The table below lists the lattice parameter b and lattice parameter a of 8 crystals of space group P2_1/c that contain oxygen, calculated with LAK in VASP 6.6.1.

```json
[
  {"crystal": "Pb2O3", "b (Å)": 5.7488, "a (Å)": 7.677},
  {"crystal": "Sn2O3", "b (Å)": 5.4442, "a (Å)": 7.482},
  {"crystal": "Ge2O3", "b (Å)": 4.9595, "a (Å)": 6.969},
  {"crystal": "ZrHfO4", "b (Å)": 4.8732, "a (Å)": 5.859},
  {"crystal": "TaNbO4", "b (Å)": 4.9644, "a (Å)": 5.774},
  {"crystal": "TaIrO4", "b (Å)": 4.8224, "a (Å)": 5.681},
  {"crystal": "ZrTiO4", "b (Å)": 4.7877, "a (Å)": 5.674},
  {"crystal": "TaVO4", "b (Å)": 4.7141, "a (Å)": 5.641}
]
```

Where the lattice parameter a is larger, the lattice parameter b is usually larger too. TaNbO4 and Ge2O3 break the rule: Ge2O3 has a larger lattice parameter a (6.969 Å against 5.774 Å) and still a smaller lattice parameter b (4.9595 Å against 4.9644 Å).

A series in which one element moves down its group shows the lattice parameter a increasing at every step: Ge2O3 6.969 Å, Sn2O3 7.482 Å, Pb2O3 7.677 Å. Among these crystals, TaVO4 has the smallest lattice parameter a (5.641 Å) and Pb2O3 the largest (7.677 Å). Take the 3 crystals that contain tantalum. Their mean lattice parameter a is 5.699 Å, against 6.732 Å for the others.